## Computed Drude plasma energy and product of resistivity and mean free path of elemental crystals

Each row of the table is one of 6 elemental crystals, and the columns give the Drude plasma energy and product of resistivity and mean free path. All values come from calculations with WC, run in Elk 10.4.9. The calculations use structures that had first been relaxed with PBEsol.

```
crystal  structure  Drude plasma energy (eV)  resistivity × mean free path (×10⁻¹⁶ Ω m²)
Nb             bcc                       9.4                                        3.84
Ta             bcc                       9.1                                        4.12
Li             fcc                       6.7                                        9.38
Li             bcc                       6.7                                        9.43
Li            R-3m                       6.5                                        9.60
K              bcc                       4.2                                       21.75
```

As a general tendency, the Drude plasma energy is lower where the product of resistivity and mean free path is larger. K has the largest product of resistivity and mean free path in this set, 21.75 ×10⁻¹⁶ Ω m², while Nb has the smallest, 3.84 ×10⁻¹⁶ Ω m².